## Computed density of states near the Fermi level and work function of films with (11-20) faces

This page collects 9 films with (11-20) faces together with their density of states near the Fermi level and work function, which we calculated with BEEF-vdW using VASP. The crystal structures used here had been relaxed beforehand with r2SCAN.

```
crystal,crystal structure,film,DOS within 0.2 eV of the Fermi level (states/eV per atom),work function (eV)
Zr2TaSiC4(11-20),P3m1,8.5 Å,0.30,3.540
LaAlSi2(11-20),P-3m1,8.3 Å,0.41,3.723
Zr3NbC2N2(11-20),R-3m,8.1 Å,0.45,3.292
TiTaCN(11-20),R3m,6.1 Å,0.47,4.048
Pd2Te3(11-20),R-3,10.6 Å,0.50,5.129
La2CoCuO6(11-20),R-3,10.9 Å,0.55,5.567
VGe2(11-20),P6_222,6.3 Å,0.65,4.348
Ti2CoNi2Si4(11-20),P3m1,5.8 Å,0.65,4.554
ScInCu(11-20),P6_3/mmc,9.0 Å,0.91,4.402
```

The highest density of states near the Fermi level in the table belongs to ScInCu(11-20) (0.91 states/eV per atom), and the lowest to Zr2TaSiC4(11-20) (0.30 states/eV per atom). Crystals with a larger work function mostly have a higher density of states near the Fermi level as well, although the trend is not strict. The tendency does not hold for La2CoCuO6(11-20) and ScInCu(11-20). Although the work function of La2CoCuO6(11-20) is larger (5.567 eV against 4.402 eV), its density of states near the Fermi level is lower than that of ScInCu(11-20) (0.55 states/eV per atom against 0.91 states/eV per atom). VGe2(11-20) and ScInCu(11-20) have nearly the same work function, 4.348 eV and 4.402 eV, yet their density of states near the Fermi level differs clearly, at 0.65 states/eV per atom and 0.91 states/eV per atom. Averaged over the 3 crystals that contain carbon, the density of states near the Fermi level is 0.41 states/eV per atom, compared with 0.61 states/eV per atom for the rest.